Table of crystals that contain tin with their computed minimum direct gap and effective electron mass

For 7 crystals that contain tin we calculated the minimum direct gap and effective electron mass with r2SCAN in VASP 6.6.1, and the table collects the results. The crystal structures were relaxed beforehand with PBE+D3(BJ), and these calculations start from those structures. The mean atomic mass is just the formula's atomic masses averaged, so it is not an output of the calculations.

| crystal | mean atomic mass (u) | minimum direct gap (eV) | electron mass (mₑ) |
|---|---|---|---|
| Sn3Se4S2 (R3) | 81.79 | 1.14 | 0.3 |
| CdSnO2 (Imma) | 65.78 | 1.16 | 0.8 |
| SnSe2 (CdI2 type) | 92.22 | 1.22 | 0.3 |
| Sn4Se3S5 (P3m1) | 72.67 | 1.25 | 0.4 |
| MgCdSnO3 (P4mm) | 50.57 | 1.44 | 0.4 |
| ZnSnO2 (P4mm) | 54.02 | 2.07 | 0.5 |
| MoSnTeO8 (P3m1) | 42.75 | 2.10 | 0.5 |

If you scan the minimum direct gap column, the top value belongs to MoSnTeO8 with 2.10 eV and the bottom value to Sn3Se4S2 with 1.14 eV. The mean atomic mass and the minimum direct gap mostly pull in opposite directions here. Where the mean atomic mass is higher, the minimum direct gap is usually smaller. SnSe2 and Sn3Se4S2 go against the trend. SnSe2 has the higher mean atomic mass of the two (92.22 u versus 81.79 u), but its minimum direct gap of 1.22 eV is larger than the 1.14 eV we get for Sn3Se4S2. Averaged over the 3 crystals that contain selenium, the minimum direct gap is 1.20 eV. Over the remaining crystals it is 1.69 eV.